The table below gives the calculated volume per atom, formation energy and density of 7 crystals that contain nitrogen, obtained with PET-OMAD-S in UPET 0.3.1.

```
crystal     structure  volume per atom (Å³)  formation energy (eV/atom)  density (g/cm³)
Hf5CN4           R-3m                11.546                      -1.786            13.81
ZrTa2N3         P-3m1                10.856                      -1.400            12.62
InBi2N3          Immm                15.153                       0.527            10.50
Zr2TaNb2N5        R3m                10.966                      -1.485             9.38
ScAl2In3N6         Cm                13.496                      -0.724             5.41
MgSi2SnN4          Cm                11.973                      -0.805             4.42
Sc2AlBN4           Cm                10.997                      -1.272             3.47
```

Crystals with a larger volume per atom tend to have a higher formation energy as well. The tendency does not hold for Hf5CN4 against ZrTa2N3: the volume per atom is larger for Hf5CN4 (11.546 Å³ against 10.856 Å³), whereas its formation energy is lower (-1.786 eV/atom against -1.400 eV/atom).